### Results for copper-doped crystals, distance to the site's neighbours, substitution energy, change in volume per atom and density of states near the Fermi level

For 9 copper-doped crystals, the distance to the site's neighbours, substitution energy, change in volume per atom and density of states near the Fermi level were computed with PBE in VASP 6.6.1. The table shows them.

```json
[
  {"crystal": "NaAlSi", "crystal structure": "Cmme", "defect": "Cu-doped, −1% biaxial strain in the (110) plane, cell of 24 atoms", "mean distance to neighbours (Å)": 2.47, "substitution energy (eV)": 0.67, "change in volume (%)": -0.238, "DOS within 0.4 eV of the Fermi level (states/eV per atom)": 0.223},
  {"crystal": "GaCo", "crystal structure": "CsCl type", "defect": "Cu-doped, cell of 32 atoms", "mean distance to neighbours (Å)": 2.52, "substitution energy (eV)": 0.53, "change in volume (%)": -0.452, "DOS within 0.4 eV of the Fermi level (states/eV per atom)": 0.592},
  {"crystal": "PdSe", "crystal structure": "NiAs type", "defect": "Cu-doped, cell of 36 atoms", "mean distance to neighbours (Å)": 2.68, "substitution energy (eV)": 0.37, "change in volume (%)": -0.345, "DOS within 0.4 eV of the Fermi level (states/eV per atom)": 0.564},
  {"crystal": "Mn2Ni3Pd3", "crystal structure": "P-4m2", "defect": "Cu-doped, cell of 32 atoms", "mean distance to neighbours (Å)": 2.69, "substitution energy (eV)": 0.64, "change in volume (%)": -0.334, "DOS within 0.4 eV of the Fermi level (states/eV per atom)": 0.985},
  {"crystal": "Ni2AgSn", "crystal structure": "Heusler", "defect": "Cu-doped, cell of 32 atoms", "mean distance to neighbours (Å)": 2.71, "substitution energy (eV)": 0.21, "change in volume (%)": 0.466, "DOS within 0.4 eV of the Fermi level (states/eV per atom)": 0.572},
  {"crystal": "Ir", "crystal structure": "fcc", "defect": "Cu-doped, cell of 27 atoms", "mean distance to neighbours (Å)": 2.74, "substitution energy (eV)": 0.73, "change in volume (%)": -0.409, "DOS within 0.4 eV of the Fermi level (states/eV per atom)": 1.024},
  {"crystal": "Pt", "crystal structure": "fcc", "defect": "Cu-doped, cell of 27 atoms", "mean distance to neighbours (Å)": 2.76, "substitution energy (eV)": -0.46, "change in volume (%)": -0.764, "DOS within 0.4 eV of the Fermi level (states/eV per atom)": 1.465},
  {"crystal": "TaAl3", "crystal structure": "Cu3Au type", "defect": "Cu-doped, cell of 32 atoms", "mean distance to neighbours (Å)": 2.80, "substitution energy (eV)": -0.45, "change in volume (%)": -0.800, "DOS within 0.4 eV of the Fermi level (states/eV per atom)": 0.545},
  {"crystal": "Mg3Au", "crystal structure": "P6_3/mmc", "defect": "Cu-doped, cell of 32 atoms", "mean distance to neighbours (Å)": 2.91, "substitution energy (eV)": 1.48, "change in volume (%)": -0.545, "DOS within 0.4 eV of the Fermi level (states/eV per atom)": 0.313}
]
```

The change in volume per atom is largest for Cu-doped Ni2AgSn (0.466 %) and smallest for Cu-doped TaAl3 (−0.800 %). On the whole, the distance to the site's neighbours is smaller where the change in volume per atom is larger. An exception is Cu-doped Ni2AgSn: its change in volume per atom is larger than that of Cu-doped GaCo (0.466 % against −0.452 %), yet its distance to the site's neighbours is larger (2.71 Å against 2.52 Å).

Each defect is neutral, and its energy is taken relative to the pure elements with which atoms are exchanged.